**How films with (001) faces differ in ionisation energy, minimum direct gap and surface energy**

None of the values below were measured. The ionisation energy, minimum direct gap and surface energy of these 7 films with (001) faces were calculated with r2SCAN in GPAW 26.7.0.

```
crystal	crystal structure	film	ionisation energy (eV)	minimum direct gap (eV)	surface energy (J/m²)
InAs(001)	Pa-3	3.7 Å	5.545	2.1	0.32
CsI3(001)	Pnma	10.5 Å	6.173	2.2	0.09
BaO2(001)	I4/mmm	10.1 Å	4.584	2.8	0.34
CaSe(001)	rock salt	5.9 Å	5.130	2.9	0.43
MgHf2O5(001)	Cmcm	10.4 Å	5.646	4.4	1.92
HfO2(001)	P4_2/mnm	9.6 Å	6.239	4.6	2.03
Al2Si2O7(001)	C2/c	13.2 Å	6.896	5.5	1.63
```

Al2Si2O7(001) tops the list for minimum direct gap with 5.5 eV, while InAs(001) comes last with 2.1 eV. By and large, the higher the surface energy, the larger the minimum direct gap. The tendency has exceptions, among them InAs(001) and CsI3(001). Although the surface energy of InAs(001) is higher, at 0.32 J/m² against 0.09 J/m², its minimum direct gap is smaller: 2.1 eV against 2.2 eV. Among the 4 crystals that contain oxygen, the mean minimum direct gap is 4.3 eV. For all the others it is 2.4 eV.